Calculated band gap, density and mean nearest-neighbour distance of crystals that contain cadmium

For 8 crystals that contain cadmium I computed the band gap, density and mean nearest-neighbour distance with AM05. The calculations were carried out in VASP, and the table summarizes the results. The mean atomic mass is given for reference and comes from the chemical formula, not from any calculation.

| crystal | band gap (eV) | density (g/cm³) | mean nearest-neighbour distance (Å) | mean atomic mass (u) |
|---|---|---|---|---|
| MgCdS2 (Cm) | 2.11 | 3.494 | 2.472 | 50 |
| ZnCdO2 (R-3m) | 0.00 | 7.672 | 2.207 | 52 |
| CdNi3C (Pm-3m) | 0.00 | 9.047 | 2.061 | 60 |
| KCdSb (P4/nmm) | 0.00 | 4.765 | 3.158 | 91 |
| CdHgPCl (P3m1) | 0.00 | 5.573 | 2.540 | 95 |
| Cd4TeSe3 (Pmm2) | 0.40 | 5.624 | 2.671 | 102 |
| HgCdTe2 (P-4m2) | 0.00 | 6.763 | 2.828 | 142 |
| CdHg3Te4 (P-43m) | 0.00 | 7.269 | 2.830 | 153 |

I observe a general tendency for the mean nearest-neighbour distance to be larger in crystals whose mean atomic mass is higher, with some exceptions. This does not hold for CdNi3C and MgCdS2. Although CdNi3C has the higher mean atomic mass (60 u against 50 u), its mean nearest-neighbour distance (2.061 Å) is smaller than that of MgCdS2 (2.472 Å). At 3.158 Å, the mean nearest-neighbour distance of KCdSb is the largest in the table. The smallest mean nearest-neighbour distance, 2.061 Å, belongs to CdNi3C.

As is common for AM05, the calculated band gaps are expected to be smaller than measured ones.